Mean nearest-neighbour distance, formation energy and band gap for crystals that contain zinc

The mean nearest-neighbour distance, formation energy and band gap of 6 crystals that contain zinc in this table come from LDA calculations in VASP. Unlike the other columns, mean atomic mass needs no calculation beyond the formula.

```json
[
  {"crystal": "ZnTe", "structure": "P6_3/mmc", "mean nearest-neighbour distance (Å)": 2.5590, "formation energy (eV/atom)": -0.16, "mean atomic mass (u)": 96.5, "band gap (eV)": 0.00},
  {"crystal": "Zn8Cd2Te5Se4S", "structure": "Pm", "mean nearest-neighbour distance (Å)": 2.4636, "formation energy (eV/atom)": -0.49, "mean atomic mass (u)": 86.7, "band gap (eV)": 0.40},
  {"crystal": "MgSc2ZnAl2O8", "structure": "Imm2", "mean nearest-neighbour distance (Å)": 1.9421, "formation energy (eV/atom)": -3.31, "mean atomic mass (u)": 25.8, "band gap (eV)": 3.90},
  {"crystal": "Zn3As2P4", "structure": "P-43m", "mean nearest-neighbour distance (Å)": 2.4271, "formation energy (eV/atom)": 0.12, "mean atomic mass (u)": 52.2, "band gap (eV)": 0.00},
  {"crystal": "Zn2AlInO5", "structure": "P6_3/mmc", "mean nearest-neighbour distance (Å)": 1.9301, "formation energy (eV/atom)": -2.25, "mean atomic mass (u)": 39.2, "band gap (eV)": 1.68},
  {"crystal": "ZnGeN2", "structure": "Pna2_1", "mean nearest-neighbour distance (Å)": 1.8854, "formation energy (eV/atom)": -0.51, "mean atomic mass (u)": 41.5, "band gap (eV)": 2.04}
]
```

Formation energy ranges from -3.31 eV/atom for MgSc2ZnAl2O8 to 0.12 eV/atom for Zn3As2P4. Where the formation energy is higher, the band gap is usually smaller. An exception: ZnGeN2 has a higher formation energy than Zn2AlInO5 (-0.51 eV/atom against -2.25 eV/atom), while its band gap is larger (2.04 eV against 1.68 eV).